**Table: volume per atom and density for crystals that contain selenium**

The table lists the volume per atom and density of 7 crystals that contain selenium, calculated with SCAN in VASP 6.6.1. A note on the mass column. No calculation is needed for it. It comes from the chemical formula alone.

| crystal | structure | volume per atom (Å³) | density (g/cm³) | mean atomic mass (u) |
|---|---|---|---|---|
| Ge4Se3S | Pmmm | 21.52 | 5.397 | 70 |
| SiSe2 | rutile | 21.91 | 4.699 | 62 |
| Au3AsSe3 | R3c | 23.78 | 9.004 | 129 |
| InCuSe2 | P-4m2 | 24.37 | 5.730 | 84 |
| Cd4Se3S | P-43m | 27.82 | 5.362 | 90 |
| Hg5Se4S | R3m | 28.42 | 7.893 | 135 |
| SnPb3Se4 | Cmmm | 28.60 | 7.665 | 132 |

- For Au3AsSe3 the density is 9.004 g/cm³. No crystal in the table goes above that. For SiSe2 it is 4.699 g/cm³, and none goes below.
- The density and the mean atomic mass tend to rise together in this table. A crystal with a higher density will most often have a higher mean atomic mass. A few may break the pattern.
- Here is a case that breaks the rule. Ge4Se3S has a density of 5.397 g/cm³, Cd4Se3S one of 5.362 g/cm³. So the density is higher for Ge4Se3S. Its mean atomic mass is 70 u, though, and that is lower than 90 u for Cd4Se3S.
- Density is the mean atomic mass divided by the volume per atom. With mass in u and volume in Å³, multiply by 1.6605 to get g/cm³.